The table below lists the bulk modulus, Young's modulus, Fermi velocity and transverse speed of sound of 6 crystals of three elements, as calculated with LDA in CP2K.

| crystal | structure | bulk modulus (GPa) | Young's modulus (GPa) | mean Fermi velocity (×10⁵ m/s) | transverse speed of sound (km/s) |
|---|---|---|---|---|---|
| CdSnAs2 | R-3m | 76.59 | 83.6 | 8.0 | 2.092 |
| LaAlGa | P-6m2 | 73.39 | 133.2 | 4.3 | 3.144 |
| Hg2SeS | R-3m | 83.37 | 70.6 | 6.1 | 1.603 |
| InNiSb | half-Heusler | 104.82 | 99.1 | 7.5 | 2.087 |
| LaTlHg2 | Heusler | 67.29 | 39.3 | 6.0 | 1.065 |
| Ca2CdSb | Amm2 | 44.12 | 69.0 | 4.8 | 2.437 |

- The bulk modulus and the Fermi velocity are seen to rise together in most cases, so that crystals with a higher bulk modulus tend to show a higher Fermi velocity.
- If LaAlGa is compared with LaTlHg2, the tendency is seen to be reversed. The bulk modulus of LaAlGa (73.39 GPa) is higher than that of LaTlHg2 (67.29 GPa), whereas its Fermi velocity (4.3 ×10⁵ m/s) is lower than that of LaTlHg2 (6.0 ×10⁵ m/s).
- The highest Fermi velocity in the table is found for CdSnAs2, at 8.0 ×10⁵ m/s, and the lowest Fermi velocity for LaAlGa, at 4.3 ×10⁵ m/s.